# Table of distance to the site's neighbours, substitution energy and maximum gap near the Fermi level for point defects in crystals that contain aluminium

Calculations with PBEsol in VASP give the distance to the site's neighbours, substitution energy and maximum gap near the Fermi level of the 14 point defects in crystals that contain aluminium listed below.

| crystal | crystal structure | defect | mean distance to neighbours (Å) | substitution energy (eV) | max. gap near the Fermi level (eV) |
|---|---|---|---|---|---|
| AlF3 | R-3c | Cl-doped, cell of 32 atoms | 2.188 | 3.789 | 6.0 |
| LiAlO2 | R-3m | Ge-doped, +1% biaxial strain in the (0001) plane, cell of 52 atoms | 2.056 | 6.077 | 3.7 |
| ScAlO3 | R3c | Ge-doped, cell of 40 atoms | 2.050 | 5.838 | 3.5 |
| AlGaO3 | R32 | N-doped, cell of 40 atoms | 1.978 | 5.116 | 2.8 |
| Al2SiO5 | P-1 | Pb-doped, cell of 32 atoms | 2.236 | 7.958 | 2.8 |
| AlBiO3 | R3c | Ge-doped, cell of 40 atoms | 2.221 | 1.277 | 1.9 |
| GaAl3N4 | Pm-3m | Se-doped, cell of 32 atoms | 2.317 | 7.054 | 1.4 |
| AlGa2P3 | P3m1 | Sn-doped, cell of 24 atoms | 2.526 | 1.674 | 1.2 |
| Al4GaP5 | I-4 | Si-doped, cell of 30 atoms | 2.418 | 2.686 | 1.2 |
| GaAl3As4 | P-43m | In-doped, cell of 32 atoms | 2.608 | 0.266 | 1.1 |
| Al4As3P | Amm2 | Sb-doped, cell of 32 atoms | 2.598 | 0.950 | 1.1 |
| Al2Ga3As2P3 | R3m | In-doped, cell of 30 atoms | 2.570 | 0.505 | 1.0 |
| Al4SbAs2P | Pm | Ge-doped, cell of 32 atoms | 2.458 | 0.620 | 0.6 |
| Al3Ga2In3N8 | P3m1 | Cd-doped, cell of 48 atoms | 2.210 | 3.164 | 0.6 |

- For the maximum gap near the Fermi level, the mean is 1.0 eV over the 5 crystals that contain phosphorus and 2.6 eV over all others.
- Crystals with a higher substitution energy mostly have a larger maximum gap near the Fermi level as well.
- Se-doped GaAl3N4 and Cl-doped AlF3 go against the tendency. With 7.054 eV against 3.789 eV, the substitution energy of Se-doped GaAl3N4 is higher, while its maximum gap near the Fermi level, 1.4 eV, is smaller than that of Cl-doped AlF3, 6.0 eV.
- The trend also fails for Cd-doped Al3Ga2In3N8 relative to Ge-doped AlBiO3. Although its substitution energy is higher (3.164 eV versus 1.277 eV), Cd-doped Al3Ga2In3N8 has a maximum gap near the Fermi level of 0.6 eV, which is smaller than the 1.9 eV of Ge-doped AlBiO3.

The defects are neutral, and their energies refer to atoms exchanged with the pure elements.